# Computed Young's modulus, elastic constant C12 and refractive index in a set of crystals that contain silver

This table holds calculated Young's modulus, elastic constant C12 and refractive index for 10 crystals that contain silver. The method was PBEsol, and the program VASP.

```
crystal,Young's modulus (GPa),C12 (GPa),long-wavelength refractive index
NaAgCl2 (P4/mmm),35,38.4,2.00
Cs2AgBiCl6 (Fm-3m),27,20.9,2.11
Cs2AgAsCl6 (Fm-3m),34,23.6,2.31
Cs2AgBiBr6 (Fm-3m),26,17.3,2.34
Cs2TiAg2Se4 (P4_2/mcm),35,14.3,2.38
TaAgO3 (cubic perovskite),242,105.2,2.60
AlAgS2 (P3m1),94,52.7,2.83
YAgSe2 (P3m1),43,48.4,2.94
ScAgS2 (P3m1),57,54.4,2.98
Hf2AgN3 (R-3m),142,138.7,3.12
```

A higher elastic constant C12 mostly goes together with a higher Young's modulus in this table. One departure from this concerns Cs2AgBiCl6 and Cs2TiAg2Se4. Although the elastic constant C12 of Cs2AgBiCl6 is higher, at 20.9 GPa against 14.3 GPa, its Young's modulus is lower, at 27 GPa against 35 GPa.